## Calculated mean nearest-neighbour distance and density of crystals of space group P3m1 that contain arsenic

For 12 crystals of space group P3m1 that contain arsenic, we calculated the mean nearest-neighbour distance and density with PBEsol as implemented in Quantum ESPRESSO. The calculations do not provide the mean atomic mass. It is obtained from the formula of each crystal. The calculations say nothing about whether each of these crystals can be made. Several exist only on paper.

```
crystal	mean atomic mass (u)	mean nearest-neighbour distance (Å)	density (g/cm³)
RuPbAsP	104	2.4171	7.47
Ga5InSbAs5	80	2.4730	5.41
AlGaIn2As4	78	2.5172	5.11
Nb2Mo2As3C	77	2.4402	8.60
AlIn3As3N	76	2.3551	5.44
AlGaSbAs	73	2.5170	4.71
Ca2AsBr	59	2.8762	3.18
ScAlAs2	55	2.4989	3.63
CrCoAsP	54	2.2861	7.06
Ga6AsP5	54	2.3649	4.37
Al2AsP	40	2.3938	3.07
Al3AsP2	36	2.3808	2.84
```

Nb2Mo2As3C shows the highest density, 8.60 g/cm³. At the other end, Al3AsP2 has the lowest density, 2.84 g/cm³. In most cases, the crystals with the higher mean atomic mass also have the higher density. AlGaSbAs and CrCoAsP run against this tendency. AlGaSbAs has the higher mean atomic mass of the two (73 u against 54 u), yet its density is lower (4.71 g/cm³ against 7.06 g/cm³). Although AlGaSbAs has heavier atoms than CrCoAsP, its density is lower. The reason is the volume per atom, which is 25.845 Å³ for AlGaSbAs and 12.745 Å³ for CrCoAsP. Density is mean atomic mass over this volume, so the larger volume outweighs the heavier atoms. With mean atomic mass values of 78 u and 77 u, AlGaIn2As4 and Nb2Mo2As3C are close in mean atomic mass. Their density values, 5.11 g/cm³ and 8.60 g/cm³, are clearly apart. For the 6 crystals that contain aluminium, the mean density is 4.13 g/cm³. The remaining crystals average 6.01 g/cm³.